### Crystals of space group Imm2, calculated mean nearest-neighbour distance and minimum direct gap

I calculated the mean nearest-neighbour distance and minimum direct gap for 10 crystals of space group Imm2 with PBEsol, using GPAW 26.7.0, and list the results below. The mean atomic mass is not a calculated result but follows directly from the formula.

| crystal | mean nearest-neighbour distance (Å) | minimum direct gap (eV) | mean atomic mass (u) |
|---|---|---|---|
| Zn2BeSeS2 | 2.20 | 2.551 | 47.14 |
| CsRbIn2BrCl5 | 2.80 | 1.658 | 70.52 |
| Cd2PbSe3 | 2.67 | 1.583 | 111.49 |
| HfSi2PbO8 | 1.82 | 1.452 | 47.49 |
| Al2BAs3 | 2.22 | 0.901 | 48.26 |
| Zn5Te2Se3 | 2.47 | 0.812 | 81.90 |
| CsRbSnI5F | 2.91 | 0.496 | 110.07 |
| Si5Sn | 2.39 | 0.488 | 43.19 |
| Ba3SrNi4O8 | 2.07 | 0.342 | 53.90 |
| AlIn2As3 | 2.51 | 0.318 | 80.23 |

Crystals with a higher mean atomic mass mostly have a larger mean nearest-neighbour distance as well. Ba3SrNi4O8 goes against this. Its mean atomic mass is higher than that of Si5Sn (53.90 u against 43.19 u), yet its mean nearest-neighbour distance is smaller (2.07 Å against 2.39 Å). Of all entries, CsRbSnI5F shows the largest mean nearest-neighbour distance (2.91 Å) and HfSi2PbO8 the smallest (1.82 Å).

Some of these crystals exist only on paper, and calculations of this kind do not show which of them can be made.